## A table of substitution energy and density of states near the Fermi level for arsenic-doped crystals

The following table gives calculated values for the substitution energy and density of states near the Fermi level of 11 arsenic-doped crystals. The calculations were carried out in Quantum ESPRESSO with PBEsol.

\begin{tabular}{lrrrr}
\hline
crystal & crystal structure & defect & substitution energy (eV) & DOS within 0.4 eV of the Fermi level (states/eV per atom) \\
\hline
Al3InC3 & P-6m2 & As-doped, cell of 28 atoms & -1.11 & 0.24 \\
In2SbN & P-4m2 & As-doped, cell of 32 atoms & -1.08 & 0.40 \\
In4CN3 & Pm-3m & As-doped, cell of 32 atoms & -0.85 & 0.30 \\
BeCo & CsCl type & As-doped, cell of 32 atoms & -0.34 & 0.90 \\
LaIrSi3 & I4mm & As-doped, cell of 25 atoms & 0.03 & 0.32 \\
GeSb2Te4 & R-3m & As-doped, cell of 28 atoms & 0.04 & 0.39 \\
Cu3Ge & P-6m2 & As-doped, cell of 36 atoms & 0.23 & 0.34 \\
Si7C & R3 & As-doped, cell of 32 atoms & 0.74 & 0.22 \\
In3Ni5AgAu7 & Amm2 & As-doped, cell of 32 atoms & 1.06 & 0.65 \\
Pd2Si & antifluorite & As-doped, cell of 24 atoms & 1.19 & 0.50 \\
TaAgS3 & Cmcm & As-doped, cell of 30 atoms & 1.67 & 0.15 \\
\hline
\end{tabular}

Of the crystals in the table, As-doped BeCo has the highest density of states near the Fermi level, 0.90 states/eV per atom, and As-doped TaAgS3 has the lowest, 0.15 states/eV per atom. If we compare substitution energy and density of states near the Fermi level, no consistent pattern emerges in this set. If we separate the 3 crystals that contain carbon from the rest, we find an average density of states near the Fermi level of 0.25 states/eV per atom for this group and 0.46 states/eV per atom for the remaining crystals. Each defect is neutral, and its energy is taken relative to the pure elements, with which atoms are exchanged.